## Computed density, maximum zone-centre phonon frequency without LO shift, minimum optical phonon frequency and elastic constant C11 of crystals that contain nickel

We calculated density, maximum zone-centre phonon frequency without LO shift, minimum optical phonon frequency and elastic constant C11 for 16 crystals that contain nickel with PET-OMat-S in UPET 0.3.1, and the results are collected in the table below.

| crystal | structure | density (g/cm³) | max. phonon at Γ, no LO shift (cm⁻¹) | min. optical phonon at Γ (cm⁻¹) | C11 (GPa) |
|---|---|---|---|---|---|
| Mn3Fe2Ni5 | P4/mmm | 7.903 | 257 | 83 | 139.4 |
| Ni3Sb | R-3m | 8.505 | 222 | 104 | 121.1 |
| Ni4N | P-43m | 7.722 | 679 | 106 | 177.4 |
| Ni2HgSi | P4/mmm | 10.647 | 319 | 57 | 209.8 |
| NiRh2Ge3 | P-3m1 | 9.366 | 188 | -59 | 183.5 |
| Al3NiPt | P3m1 | 7.364 | 370 | 142 | 228.3 |
| Co3Ni5Si2Ge2 | P3m1 | 8.250 | 362 | 67 | 312.2 |
| NiCuIrRu | F-43m | 13.201 | 205 | 140 | 150.6 |
| NiIr3Si8 | R-3m | 7.891 | 371 | 51 | 208.6 |
| NiPtAs | P4/nmm | 12.569 | 246 | 31 | 175.8 |
| NiTe | NiAs type | 8.400 | 191 | 97 | 144.8 |
| Al3Ni2Cu3 | P4mm | 6.414 | 355 | 102 | 125.6 |
| NiCuRuMo | F-43m | 10.021 | 213 | 167 | 178.4 |
| Ni6Cu2PdSn3 | P-3m1 | 9.583 | 238 | 46 | 239.0 |
| YGa2Ni2C | I4/mmm | 6.492 | 714 | 87 | 142.5 |
| ZrNi6Si4 | P-6m2 | 6.830 | 417 | 120 | 273.4 |

For maximum zone-centre phonon frequency without LO shift, the range runs from 188 cm⁻¹ for NiRh2Ge3 up to 714 cm⁻¹ for YGa2Ni2C. Sorting by density mostly sorts by maximum zone-centre phonon frequency without LO shift in reverse: crystals with a higher density generally show a lower maximum zone-centre phonon frequency without LO shift. Compare Ni2HgSi with NiTe: Ni2HgSi has the higher density, 10.647 g/cm³ against 8.400 g/cm³, and still its maximum zone-centre phonon frequency without LO shift is higher, 319 cm⁻¹ against 191 cm⁻¹. Ni4N and Al3Ni2Cu3 do not follow the trend either. The density of Ni4N is higher (7.722 g/cm³ versus 6.414 g/cm³), while its maximum zone-centre phonon frequency without LO shift is higher (679 cm⁻¹ versus 355 cm⁻¹ for Al3Ni2Cu3). For Al3Ni2Cu3 and YGa2Ni2C the density is almost equal (6.414 g/cm³ vs. 6.492 g/cm³), whereas the maximum zone-centre phonon frequency without LO shift is clearly different (355 cm⁻¹ vs. 714 cm⁻¹). Negative values in the phonon table are imaginary frequencies, written with a minus sign. Where one appears, the structure is not stable in this form.